Using CP2K and LDA, the maximum shift of a host atom, gap between filled and empty levels and defect formation energy were calculated for 11 point defects in crystals that contain cadmium, as listed in the table below.

<table>
<tr><th>crystal</th><th>crystal structure</th><th>defect</th><th>max. shift of a host atom (Å)</th><th>gap between filled and empty levels (eV)</th><th>defect formation energy (eV)</th></tr>
<tr><td>Ga2Cd3O6</td><td>R3m</td><td>Cu interstitial, cell of 34 atoms</td><td>1.96</td><td>0.00</td><td>0.5</td></tr>
<tr><td>Cs2CdPbF6</td><td>Fm-3m</td><td>Cd vacancy, cell of 39 atoms</td><td>0.20</td><td>0.00</td><td>4.7</td></tr>
<tr><td>Cd2I3Cl</td><td>R-3m</td><td>Cd interstitial, cell of 25 atoms</td><td>0.25</td><td>0.00</td><td>1.3</td></tr>
<tr><td>ZnCd5Te3Se3</td><td>Cm</td><td>Cd vacancy (site 1 of 5), cell of 35 atoms</td><td>0.47</td><td>0.00</td><td>2.5</td></tr>
<tr><td>CdTe</td><td>I-4m2</td><td>Cd vacancy, +0.75% biaxial strain in the (001) plane, cell of 31 atoms</td><td>0.30</td><td>0.00</td><td>1.5</td></tr>
<tr><td>CdPbSeS</td><td>R3m</td><td>Se vacancy, cell of 27 atoms</td><td>0.24</td><td>0.04</td><td>2.1</td></tr>
<tr><td>Zn3Cd3SeS5</td><td>P3m1</td><td>Zn-on-Cd antisite (site 3 of 3), cell of 36 atoms</td><td>0.18</td><td>0.46</td><td>-0.6</td></tr>
<tr><td>CaCdO2</td><td>P4/mmm</td><td>O vacancy (next to 4 Ca and 2 Cd), cell of 31 atoms</td><td>0.12</td><td>0.55</td><td>4.9</td></tr>
<tr><td>Cd2SeS</td><td>I-42d</td><td>Se-on-S antisite, cell of 40 atoms</td><td>0.08</td><td>0.58</td><td>0.3</td></tr>
<tr><td>Cd2TeSe</td><td>C222</td><td>Se vacancy (site 2 of 2), cell of 23 atoms</td><td>0.83</td><td>0.85</td><td>2.7</td></tr>
<tr><td>Cd4Te2SeS</td><td>Pmm2</td><td>S vacancy, cell of 31 atoms</td><td>0.77</td><td>1.03</td><td>2.7</td></tr>
</table>

The defect formation energy does not follow the gap between filled and empty levels in any clear way here. Looking at the defect formation energy, the Zn-on-Cd antisite in Zn3Cd3SeS5 is at the low end of the table with -0.6 eV and the O vacancy in CaCdO2 at the high end with 4.9 eV.

Each defect is neutral, and its energy is taken relative to the pure elements, with which atoms are exchanged.